### How films that contain silicon compare: work function and density of states near the Fermi level

This table covers 10 films that contain silicon. Its columns show the work function and density of states near the Fermi level. Each value is the result of a calculation with vdW-DF-C09, done in SIESTA. The atom positions and cell shapes come from an earlier relaxation with PBE.

| crystal | crystal structure | film | work function (eV) | DOS within 0.2 eV of the Fermi level (states/eV per atom) |
|---|---|---|---|---|
| NiSi(100) | Pnma | 13.0 Å | 4.8 | 0.44 |
| NiIrSi2(100) | Pmn2_1 | 7.0 Å | 4.8 | 0.50 |
| CoNiSi2(100) | Pmn2_1 | 6.3 Å | 4.6 | 0.52 |
| WSi2(110) | I4/mmm | 11.4 Å | 4.3 | 0.47 |
| HfVSi4(010) | Amm2 | 8.9 Å | 4.3 | 0.51 |
| Ta2NbSi6(001) | C222 | 6.6 Å | 4.2 | 0.85 |
| TiSiGe(010) | Imm2 | 8.7 Å | 4.2 | 0.44 |
| ScVSi4(110) | F222 | 8.4 Å | 3.6 | 0.72 |
| TiSi(100) | Pnma | 9.8 Å | 2.9 | 0.56 |
| LaCoSi(100) | P4/nmm | 6.1 Å | 2.6 | 0.93 |

Group the crystals by whether they contain nickel. The 3 that do have a mean density of states near the Fermi level of 0.49 states/eV per atom. The others have 0.64 states/eV per atom. Sort the crystals by work function, and the density of states near the Fermi level mostly falls as you go.

Not every crystal fits. CoNiSi2(100) has a larger work function than TiSiGe(010), 4.6 eV against 4.2 eV. Yet its density of states near the Fermi level is higher, 0.52 states/eV per atom against 0.44 states/eV per atom. The same happens with Ta2NbSi6(001) and TiSi(100). Of the two, Ta2NbSi6(001) has the larger work function (4.2 eV against 2.9 eV). Its density of states near the Fermi level, though, is higher: 0.85 states/eV per atom against 0.56 states/eV per atom.